For 10 crystals that contain gallium, the band gaps were calculated with LAK using VASP, and the results are collected below. Before these calculations, all structures had been relaxed with r2SCAN. Keep in mind that the mean atomic mass comes straight from the formula, not from the calculations.

```
crystal            band gap (eV)  mean atomic mass (u)
Sr3Ga2S6 (I4/mmm)            0.0                 54.06
Ga3SbP2 (P3m1)               0.4                 65.48
Ga2S3 (Imm2)                 2.4                 47.13
Y2AlGaN4 (P3m1)              2.1                 41.32
ScAlGaInAs4 (Pm)             1.2                 69.52
Ga3InSb4 (Pm-3m)             0.0                101.38
GaCuS2 (P6_3/mmc)            1.1                 49.35
AlGaBSb3 (Imm2)              0.4                 78.80
ScGaIn2N4 (I-4m2)            1.0                 50.04
GaIr (Pnma)                  0.0                130.97
```

As a rule, the band gap goes down as the mean atomic mass goes up, though not in every case. It does not hold for AlGaBSb3 and Sr3Ga2S6. Here the crystal with the higher mean atomic mass, AlGaBSb3 (78.80 u against 54.06 u), is also the one whose band gap is larger (0.4 eV against 0.0 eV). Averaged over the 3 crystals that contain antimony, the band gap is 0.3 eV. For the rest it is 1.1 eV.

Not every crystal here has necessarily been made. Calculations like these cannot tell which ones can be, and some exist only on paper.